Calculated with rVV10 in the unnamed plane-wave code, the distance to the site's neighbours and change in volume per atom of 13 point defects in crystals that contain selenium are collected in the table below.

| crystal | crystal structure | defect | mean distance to neighbours (Å) | change in volume (%) |
|---|---|---|---|---|
| TiSe2 | CdI2 type | Mn-doped, cell of 27 atoms | 2.52 | -0.4 |
| WMoSe2S2 | P3m1 | As-doped, cell of 36 atoms | 2.58 | 0.3 |
| Mo4Te4Se3S | P3m1 | As-doped, cell of 36 atoms | 2.58 | -1.2 |
| WSe2 | P6_3/mmc | 12.5% Rh | 2.61 | 0.6 |
| WMoSe4 | P-6m2 | Ga-doped, cell of 24 atoms | 2.63 | 2.3 |
| Ge2SeS | P2_1/m | Sb-doped, cell of 32 atoms | 2.65 | 0.7 |
| CrMo3Se4S4 | P3m1 | Sb-doped, cell of 36 atoms | 2.65 | 2.8 |
| Ge2SnPbSe4 | Pm | Ga-doped, +2.25% biaxial strain in the (001) plane, cell of 32 atoms | 2.79 | -0.1 |
| Mo4Te5Se3 | Pm | W-doped, cell of 24 atoms | 2.80 | 0.3 |
| W4Te7Se | Cm | I-doped, cell of 24 atoms | 2.81 | 0.5 |
| Pt3Se2S4 | P-3m1 | 16.7% Bi | 2.86 | 4.0 |
| WMo2Te4Se2 | P-6m2 | Bi-doped, cell of 36 atoms | 2.92 | 0.1 |
| Bi4Te3Se3 | Cm | Ge-doped, cell of 30 atoms | 3.02 | -1.5 |

At the top of the change in volume per atom range sits Pt3Se2S4 with 16.7% Bi with 4.0 %. At the bottom is Ge-doped Bi4Te3Se3 with -1.5 %. There is no evident trend linking distance to the site's neighbours to change in volume per atom in the data below. Mean change in volume per atom: -0.4 % for the 5 crystals that contain tellurium, 1.3 % for all others.